**Properties of crystals that contain lanthanum: density of states near the Fermi level and Fermi velocity**

In the following table, 14 crystals that contain lanthanum are compared by their density of states near the Fermi level and Fermi velocity, as calculated with LDA (VWN) in FLEUR MaX-R8.1. Before these calculations, all structures had been relaxed using PBEsol. No calculation is involved in the mean atomic mass, which is obtained from the formula of each crystal.

| crystal | structure | DOS within 0.2 eV of the Fermi level (states/eV per atom) | mean Fermi velocity (×10⁵ m/s) | mean atomic mass (u) |
|---|---|---|---|---|
| LaS | rock salt | 0.56 | 7.078 | 85.48 |
| LaHfN2 | P4/mmm | 0.26 | 7.577 | 86.35 |
| La2C | R-3m | 0.71 | 3.991 | 96.61 |
| LaBi | rock salt | 0.15 | 4.967 | 173.94 |
| LaMnZn2 | P4/mmm | 0.81 | 3.439 | 81.15 |
| LaCdCuPd | F-43m | 0.52 | 5.642 | 105.32 |
| LaH | NiAs type | 0.68 | 3.310 | 69.96 |
| La2MgTl | Heusler | 0.98 | 2.380 | 126.63 |
| LaMg | CsCl type | 1.02 | 3.731 | 81.61 |
| LaTe | rock salt | 0.70 | 6.315 | 133.25 |
| LaCu2 | P6/mmm | 0.61 | 5.430 | 88.67 |
| LaMnAu2 | P4/mmm | 0.68 | 4.255 | 146.95 |
| LiLaAg2 | P4/mmm | 0.65 | 5.173 | 90.40 |
| LaMnAg2 | P4/mmm | 0.77 | 3.940 | 102.40 |

Values of the density of states near the Fermi level extend from 1.02 states/eV per atom in the case of LaMg to 0.15 states/eV per atom in the case of LaBi. Across the table, the Fermi velocity is usually lower where the density of states near the Fermi level is higher.

Compared with LaBi, LaTe has a higher density of states near the Fermi level (0.70 states/eV per atom versus 0.15 states/eV per atom) but a higher Fermi velocity (6.315 ×10⁵ m/s versus 4.967 ×10⁵ m/s), contrary to the general pattern. Similarly, LaMnAg2 has a higher density of states near the Fermi level than LaH (0.77 states/eV per atom and 0.68 states/eV per atom, respectively), whereas its Fermi velocity is higher, at 3.940 ×10⁵ m/s against 3.310 ×10⁵ m/s for LaH. With almost equal density of states near the Fermi level values of 0.71 states/eV per atom and 0.70 states/eV per atom, La2C and LaTe nevertheless show distinctly different Fermi velocity values, 3.991 ×10⁵ m/s and 6.315 ×10⁵ m/s.